## Crystals that contain cobalt: maximum zone-centre phonon frequency without LO shift, density, mean nearest-neighbour distance and minimum optical phonon frequency

This section reports calculated maximum zone-centre phonon frequency without LO shift, density, mean nearest-neighbour distance and minimum optical phonon frequency for 11 crystals that contain cobalt. All values come from PBE calculations carried out in VASP 6.6.1.

```
crystal	structure	max. phonon at Γ, no LO shift (cm⁻¹)	density (g/cm³)	mean nearest-neighbour distance (Å)	min. optical phonon at Γ (cm⁻¹)
CoAgO2	R-3m	521.2	7.53	2.11	-51.55
CoPt3Si3Ge	Pm	434.7	11.28	2.40	55.54
HfCo3C2	P6/mmm	614.1	10.73	2.14	94.75
Ta2NbCo9	P4/mmm	263.2	11.38	2.57	101.12
Al2CoCu	P-6m2	354.1	5.61	2.50	110.08
Fe2CoPd	P4/mmm	246.7	9.06	2.52	112.54
Co3Ir	Cu3Au type	200.5	12.87	2.56	133.37
NbAlCoNi	P4mm	326.6	7.58	2.52	155.17
TaCo3	Cu3Au type	255.4	12.38	2.57	164.95
CoCu3	Fm-3m	237.9	8.78	2.48	173.12
LiCoO2	R-3m	569.0	4.96	1.98	223.69
```

There is a general tendency for the mean nearest-neighbour distance to be smaller where the maximum zone-centre phonon frequency without LO shift is higher, although the pattern is not strict. Ta2NbCo9 and CoCu3 illustrate an exception: the maximum zone-centre phonon frequency without LO shift of Ta2NbCo9 (263.2 cm⁻¹) is higher than that of CoCu3 (237.9 cm⁻¹), but the mean nearest-neighbour distance of Ta2NbCo9 (2.57 Å) is larger than that of CoCu3 (2.48 Å).

Where the table shows a negative frequency, the mode is in fact imaginary. This means the structure in question is not stable in its present form.